Band gaps of crystals that contain caesium

Table 1 gives calculated values of band gaps for 6 crystals that contain caesium. The calculations used PBEsol+D3(BJ) and were run in PySCF 2.15.1. The geometries used here come from an earlier relaxation with PBEsol. The mean atomic mass requires no calculation beyond the formula of each crystal.

<table>
<tr><th>crystal</th><th>structure</th><th>band gap (eV)</th><th>mean atomic mass (u)</th></tr>
<tr><td>CsCl</td><td>rock salt</td><td>4.87</td><td>84.2</td></tr>
<tr><td>CsKPb2Cl6</td><td>P4/mmm</td><td>1.70</td><td>79.9</td></tr>
<tr><td>CsPbBr3</td><td>cubic perovskite</td><td>1.57</td><td>116.0</td></tr>
<tr><td>Cs2PbCl6</td><td>Fm-3m</td><td>1.26</td><td>76.2</td></tr>
<tr><td>CsKSn2Cl6</td><td>P4/mmm</td><td>0.52</td><td>62.2</td></tr>
<tr><td>CsKGe2Cl6</td><td>P4/mmm</td><td>0.50</td><td>53.0</td></tr>
</table>

- Of the crystals listed, CsCl has the largest band gap, at 4.87 eV. The smallest band gap belongs to CsKGe2Cl6, at 0.50 eV.
- In most cases, a larger band gap goes with a higher mean atomic mass.
- One exception concerns CsCl and CsPbBr3. Of the two, CsCl has the larger band gap, at 4.87 eV compared with 1.57 eV. Its mean atomic mass of 84.2 u is nevertheless lower than the 116.0 u found for CsPbBr3.
- Averaged over the 3 crystals that contain potassium, the band gap is 0.91 eV. For the rest of the table the mean is 2.57 eV.

PBEsol+D3(BJ) tends to underestimate band gaps relative to measurement.